Results for crystals of space group P3m1: density, formation energy and mean nearest-neighbour distance

Using UPET at the PET-OMat-S level, I obtained the density, formation energy and mean nearest-neighbour distance of 12 crystals of space group P3m1, as listed below. The mean atomic mass is not a result of my calculations. It follows directly from the formula.

```
crystal    density (g/cm³)  formation energy (eV/atom)  mean nearest-neighbour distance (Å)  mean atomic mass (u)
InAgSeS                6.4                      -0.340                                 2.76                    83
Zn3Te2S                5.1                      -0.528                                 2.52                    81
FeCo3Pd2               9.8                       0.060                                 2.52                    74
InNiAuPd              11.8                       0.086                                 2.68                   119
ZrHf4NbN6             11.7                      -1.680                                 2.25                    82
Ga2NiAu               10.4                      -0.042                                 2.58                    99
Si5GeC6                3.7                      -0.146                                 1.90                    24
GaIn2BN4               6.1                       0.040                                 1.87                    46
CdHg3S4                6.5                      -0.254                                 2.59                   105
FeCoPt                13.1                      -0.022                                 2.53                   103
Ni2BrN                 6.1                       0.198                                 1.98                    53
In2BSb2P               5.4                       0.211                                 2.45                    86
```

In most cases, the crystal with the larger mean nearest-neighbour distance also has the higher mean atomic mass. One counterexample is InAgSeS compared with FeCoPt. Its mean nearest-neighbour distance is larger (2.76 Å versus 2.53 Å), while its mean atomic mass is lower (83 u versus 103 u). The mean nearest-neighbour distance is largest for InAgSeS, with 2.76 Å, and smallest for GaIn2BN4, with 1.87 Å.